# Results for crystals that contain nitrogen: band gap and volume per atom

For 8 crystals that contain nitrogen, we calculated the band gap and volume per atom with PBEsol, using VASP. The results are collected in the table. Unlike the other columns, the mean atomic mass comes straight from the formula and not from the calculations. With PBEsol, calculated band gaps tend to come out smaller than the measured values.

\begin{tabular}{lrrrr}
\hline
crystal & structure & band gap (eV) & mean atomic mass (u) & volume per atom (Å³) \\
\hline
MnBeN2 & P6\_3/mmc & 0.0 & 23.0 & 7.030 \\
Al2Ga2PN3 & Cm & 0.0 & 33.3 & 12.964 \\
YInB2N4 & P2/m & 2.1 & 35.2 & 13.124 \\
AlGa4N5 & R-3m & 1.1 & 37.6 & 9.187 \\
AlGa4P4N & R3m & 0.2 & 44.4 & 18.106 \\
ZrNb3C2N2 & P-3m1 & 0.0 & 52.7 & 11.032 \\
Mo2SiN & P4/mmm & 0.0 & 58.5 & 12.635 \\
PtN2 & Pa-3 & 1.6 & 74.4 & 9.214 \\
\hline
\end{tabular}

The mean atomic mass does not follow the band gap in any clear way here.